For 7 crystals of space group P2/m, the formation energy, density of states near the Fermi level and mean nearest-neighbour distance given below were calculated with PBEsol using VASP. The column for mean atomic mass reflects the formula alone, not the calculations.

```
crystal     formation energy (eV/atom)  DOS within 0.2 eV of the Fermi level (states/eV per atom)  mean nearest-neighbour distance (Å)  mean atomic mass (u)
CaTiCd4Sb4                     −0.1844                                                      0.429                               2.8926                102.46
TaNbW2                         −0.0615                                                      0.682                               2.7695                160.38
Au3PdSb                        −0.0293                                                      0.434                               2.7048                163.82
ZnCu7                          −0.0265                                                      0.318                               2.5239                 63.78
TiTa2NbC4                      −0.7596                                                      0.339                               2.1979                 68.84
VMo3N4                         −0.7976                                                      0.519                               2.1103                 49.35
Co2CuPtO4                      −0.9297                                                      0.323                               1.8956                 55.06
```

- In most cases the mean atomic mass is higher where the mean nearest-neighbour distance is larger.
- Although the mean nearest-neighbour distance of CaTiCd4Sb4 is larger than that of Au3PdSb (2.8926 Å against 2.7048 Å), its mean atomic mass is lower (102.46 u against 163.82 u).
- Co2CuPtO4 has the smallest mean nearest-neighbour distance (1.8956 Å), and CaTiCd4Sb4 the largest (2.8926 Å).